Table contents: band gaps of 10 crystals of three elements, from RPBE calculations performed with GPAW 26.7.0. Geometries were taken from a preceding PBE relaxation. The mean atomic mass column is obtained from composition alone, not from the calculations.

| crystal | band gap (eV) | mean atomic mass (u) |
|---|---|---|
| BC2N (P222_1) | 2.139 | 12 |
| Si3SnO8 (C2/m) | 3.244 | 28 |
| CaCO3 (Ama2) | 4.698 | 20 |
| Al3InO6 (R3) | 3.598 | 29 |
| Hg4Te3S (P-4m2) | 0.000 | 152 |
| HgCdTe2 (P-6m2) | 0.000 | 142 |
| MgZn2O3 (C222) | 1.560 | 34 |
| SnSeS (Imma) | 0.527 | 77 |
| ZnCdO2 (P4/mmm) | 0.000 | 52 |
| Tl3ICl2 (P-6m2) | 2.232 | 135 |

- Crystals with a larger band gap tend to have a lower mean atomic mass.
- For Al3InO6 and BC2N the trend does not hold: Al3InO6 has the larger band gap (3.598 eV, 2.139 eV for BC2N), and its mean atomic mass of 29 u is higher than the 12 u of BC2N.
- For the subset of 5 crystals that contain oxygen, the mean band gap is 2.620 eV. For the remaining crystals it is 0.980 eV.